This table covers 14 crystals that contain niobium. Their elastic constant C33, transverse speed of sound and Drude plasma energy were calculated with PBEsol using the unnamed code.

| crystal | C33 (GPa) | transverse speed of sound (km/s) | Drude plasma energy (eV) |
|---|---|---|---|
| NbTe2 (CdI2 type) | 35.9 | 1.951 | 3.85 |
| TaNbMo (P3m1) | 259.4 | 2.300 | 7.60 |
| TaNb2Ru3 (P4/mmm) | 328.0 | 2.374 | 5.44 |
| NbAlCuAg (P4mm) | 186.0 | 2.861 | 4.85 |
| Ta3NbN2 (P3m1) | 451.9 | 3.048 | 5.97 |
| Nb2RuMo (P4/mmm) | 430.9 | 3.126 | 4.39 |
| NbMo2 (P4/mmm) | 430.9 | 3.183 | 7.73 |
| HfNbN (P3m1) | 429.0 | 3.250 | 2.61 |
| Nb2P3 (P-6m2) | 432.0 | 3.845 | 3.06 |
| Hf2NbCN2 (P3m1) | 475.5 | 3.919 | 6.66 |
| HfNbC2 (P-3m1) | 651.9 | 3.926 | 4.64 |
| Hf2NbC2N (P3m1) | 493.5 | 4.064 | 4.82 |
| Zr2NbCN2 (P3m1) | 465.4 | 4.832 | 6.50 |
| Nb2VC3 (P-3m1) | 533.6 | 5.332 | 5.61 |

Across these crystals, elastic constants C33 and Drude plasma energies vary without evident connection. Of the crystals listed, NbMo2 has the highest Drude plasma energy, 7.73 eV, and HfNbN the lowest, 2.61 eV.